The table below gives the formation energy, density and minimum direct gap for 10 crystals that contain selenium. All values were obtained from r2SCAN calculations carried out in VASP 6.6.1.

| crystal | formation energy (eV/atom) | density (g/cm³) | minimum direct gap (eV) |
|---|---|---|---|
| ZrHfSe4 (Pmmn) | -1.246 | 6.8 | 0.63 |
| Pb6Te3Se2S (C2/m) | -0.582 | 8.0 | 0.90 |
| Ca3SeO2 (P-3m1) | -2.745 | 3.7 | 2.26 |
| Mg3Zn3Te5Se (P3m1) | -0.815 | 4.5 | 1.45 |
| WSe3 (P4/ncc) | -0.159 | 5.8 | 0.69 |
| PtSnSe (P2_13) | -0.635 | 10.3 | 0.92 |
| KAg3Se2 (C2/m) | -0.511 | 6.0 | 0.38 |
| Zn4SeS3 (Pm) | -0.939 | 4.5 | 2.40 |
| Mg5Zn2Se7 (Immm) | -1.184 | 4.8 | 1.04 |
| Ga2SeS2 (Imm2) | -0.767 | 4.1 | 1.26 |

The highest density in the table belongs to PtSnSe (10.3 g/cm³) and the lowest density to Ca3SeO2 (3.7 g/cm³). For the majority of entries, a crystal whose density is higher than that of another has a smaller minimum direct gap.

This trend is not without exceptions. PtSnSe has a higher density than KAg3Se2 (10.3 g/cm³ against 6.0 g/cm³), yet its minimum direct gap is larger (0.92 eV against 0.38 eV). Separating the 3 crystals that contain zinc from the rest gives mean values of the density of 4.6 g/cm³ and 6.4 g/cm³, respectively.